Effective electron mass, density and minimum direct gap for crystals that contain iodine

For 7 crystals that contain iodine, the effective electron mass, density and minimum direct gap were calculated in CP2K 2026.2 at the rev-vdW-DF2 level and are listed in the table.

```
crystal             electron mass (mₑ)  density (g/cm³)  minimum direct gap (eV)
K3BaSe2I (P4/mmm)                0.292              2.9                     0.59
Rb2Sr2I3Cl3 (Pmmm)               0.381              3.2                     3.48
SnPbI2Br2 (Pm)                   0.417              5.2                     1.86
BaIF (P4/nmm)                    0.476              5.4                     3.94
HgAsI2N (Amm2)                   0.842              5.5                     1.29
HgSbI2N (Amm2)                   1.076              5.8                     1.47
Hg2IF (I4mm)                     0.635              7.5                     2.36
```

- HgSbI2N has the largest effective electron mass, at 1.076 mₑ. K3BaSe2I has the smallest, at 0.292 mₑ.
- Crystals with a higher density mostly have a larger effective electron mass as well.
- An exception appears with Hg2IF, whose density of 7.5 g/cm³ exceeds that of HgAsI2N (5.5 g/cm³). Its effective electron mass, 0.635 mₑ, is nevertheless smaller than that of HgAsI2N, 0.842 mₑ.
- Crystals that contain mercury (3 of them) average 0.851 mₑ in effective electron mass, compared with 0.391 mₑ for the remaining entries.